For 9 point defects in crystals that contain bismuth the table gives distance to the site's neighbours, change in volume per atom, substitution energy and maximum gap near the Fermi level, each value calculated at the r2SCAN level with VASP.

| crystal | crystal structure | defect | mean distance to neighbours (Å) | change in volume (%) | substitution energy (eV) | max. gap near the Fermi level (eV) |
|---|---|---|---|---|---|---|
| Si3Bi2O9 | P6_3/m | S-doped, cell of 28 atoms | 2.110 | 5.9 | 4.152 | 3.870 |
| ScBiO3 | R3c | Zr-doped, cell of 30 atoms | 2.113 | 1.3 | 1.507 | 3.365 |
| Al4Bi2O9 | Pbam | Pb-doped, cell of 30 atoms | 2.270 | -0.1 | 1.577 | 2.968 |
| Ba2TaBiO6 | R-3 | Pb-doped, cell of 40 atoms | 2.333 | -0.3 | 0.846 | 1.734 |
| LiBiO3 | R3c | Hf-doped, cell of 40 atoms | 2.077 | -0.3 | -6.726 | 1.191 |
| BaMg2Bi2 | P-3m1 | Sb-doped, cell of 30 atoms | 2.915 | -0.4 | -0.393 | 1.093 |
| CaMg2Bi2 | P-3m1 | Sn-doped, cell of 30 atoms | 3.018 | -0.4 | 1.098 | 0.995 |
| Bi2TeO2 | I4/mmm | Sn-doped, cell of 25 atoms | 2.301 | 0.8 | 0.183 | 0.258 |
| Al3BiSbAs | P3m1 | Zn-doped, cell of 24 atoms | 2.572 | -0.8 | 0.579 | 0.242 |

On the whole, the larger the change in volume per atom, the smaller the distance to the site's neighbours, as a rule rather than without fail. The tendency does not hold for every pair. Sn-doped Bi2TeO2 has the larger change in volume per atom (0.8 % against -0.3 % for Hf-doped LiBiO3), yet its distance to the site's neighbours of 2.301 Å is larger than that of Hf-doped LiBiO3, at 2.077 Å. Sn-doped CaMg2Bi2 comes out with the largest distance to the site's neighbours in the table, 3.018 Å, while Hf-doped LiBiO3 has the smallest, 2.077 Å. Here the defects carry no charge, and their energies assume atoms are exchanged with the pure elements.